### Screening of crystals that contain iron: longitudinal speed of sound, volume per atom and transverse speed of sound

The 11 crystals that contain iron considered here were each calculated with MEAM, using LAMMPS 22 Jul 2025, and their longitudinal speed of sound, volume per atom and transverse speed of sound are collected in the table.

| crystal | longitudinal speed of sound (km/s) | volume per atom (Å³) | transverse speed of sound (km/s) |
|---|---|---|---|
| MnFeNi2 (I-4m2) | 5.52 | 11.59 | 2.7 |
| MnFe2 (CdI2 type) | 5.69 | 11.91 | 3.2 |
| Fe3Ni (Fm-3m) | 5.69 | 11.66 | 2.9 |
| MnFe2 (Fmmm) | 5.80 | 11.89 | 3.1 |
| Mn2FeCo2Ni7 (Pm) | 5.82 | 11.27 | 3.0 |
| MnFe3Ni8 (C2/m) | 5.83 | 11.35 | 3.1 |
| MnFe2Ni9 (P-3m1) | 5.84 | 11.26 | 3.1 |
| MnFe2Co (Pmmm) | 5.90 | 11.60 | 3.0 |
| MnFe3Ni12 (P4/mmm) | 5.92 | 11.24 | 3.2 |
| MnFe2Co2Ni7 (Pmmm) | 5.94 | 11.26 | 3.2 |
| FeCoNi2 (Cmmm) | 5.98 | 11.27 | 3.1 |

Crystals with a higher longitudinal speed of sound tend to have a smaller volume per atom, although the trend is not without exceptions. MnFe2 (Fmmm) and MnFeNi2 go against this tendency. MnFe2 (Fmmm) has the higher longitudinal speed of sound of the two (5.80 km/s against 5.52 km/s). Yet its volume per atom is larger: 11.89 Å³ against 11.59 Å³.